This brief covers 8 films with (001) faces. For each, it gives ionisation energy, band gap and electron affinity. The values come from SCAN calculations run in VASP. Structure relaxation used a different method: r2SCAN.

\begin{tabular}{lrrrrr}
\hline
crystal & crystal structure & film & ionisation energy (eV) & band gap (eV) & electron affinity (eV) \\
\hline
NaIO4(001) & I4\_1/a & 8.8 Å & 8.71 & 2.8 & 5.96 \\
Ta2O5(001) & C2/c & 8.0 Å & 8.70 & 3.4 & 5.32 \\
SiGeO4(001) & P2\_1/c & 9.4 Å & 7.51 & 3.3 & 4.23 \\
MgC2(001) & I4/mmm & 8.4 Å & 7.12 & 3.0 & 4.12 \\
TaAlO4(001) & P2/c & 7.3 Å & 6.93 & 3.4 & 3.56 \\
YbS(001) & rock salt & 8.5 Å & 5.16 & 2.5 & 2.64 \\
CaBr2(001) & rutile & 8.8 Å & 6.93 & 4.9 & 1.99 \\
RbF(001) & rock salt & 17.2 Å & 6.06 & 5.7 & 0.34 \\
\hline
\end{tabular}

Sorting by electron affinity roughly sorts by ionisation energy too. The crystals with a larger electron affinity mostly show a higher ionisation energy. The trend fails for YbS(001) and CaBr2(001). By electron affinity, YbS(001) is ahead: 2.64 eV against 1.99 eV. By ionisation energy, the result is lower for YbS(001): 5.16 eV against 6.93 eV. NaIO4(001) has the largest electron affinity in the table: 5.96 eV. RbF(001) has the smallest: 0.34 eV. Split the table by whether the crystals contain oxygen. The 4 that do average 4.77 eV in electron affinity. The rest average 2.27 eV.